### Table of Debye temperature, mean nearest-neighbour distance and elastic constant C11 for crystals of space group P4/mmm

For each of the 11 crystals of space group P4/mmm below, the Debye temperature, mean nearest-neighbour distance and elastic constant C11 were calculated with MACE-MPA-0, using MACE.

```
crystal    elastic Debye temperature (K)  mean nearest-neighbour distance (Å)  C11 (GPa)
K2BrCl                               182                                3.386         44
Sc2PI3                               246                                2.837         78
MnCd2Cu                              252                                2.814        106
FeAuPt2                              270                                2.791        263
Ti2ZnAg                              331                                2.799        155
ZrZn2In                              353                                2.956        163
BaHfSO2                              357                                2.382        219
Al2NiCu                              425                                2.511        182
NbCo2Ru                              430                                2.643        338
Fe3Co4Ni5                            461                                2.503        241
YSc2GaN4                             659                                2.129        329
```

The mean nearest-neighbour distance and the Debye temperature tend to move in opposite directions across the table. The tendency does not hold for ZrZn2In and MnCd2Cu. Although ZrZn2In has a higher Debye temperature (353 K, against 252 K for MnCd2Cu), its mean nearest-neighbour distance of 2.956 Å is larger than the 2.814 Å of MnCd2Cu. The same departure is seen for NbCo2Ru relative to BaHfSO2, where NbCo2Ru has the higher Debye temperature (430 K against 357 K) and yet a mean nearest-neighbour distance that is larger (2.643 Å versus 2.382 Å). The highest Debye temperature here belongs to YSc2GaN4 (659 K), and the lowest to K2BrCl (182 K).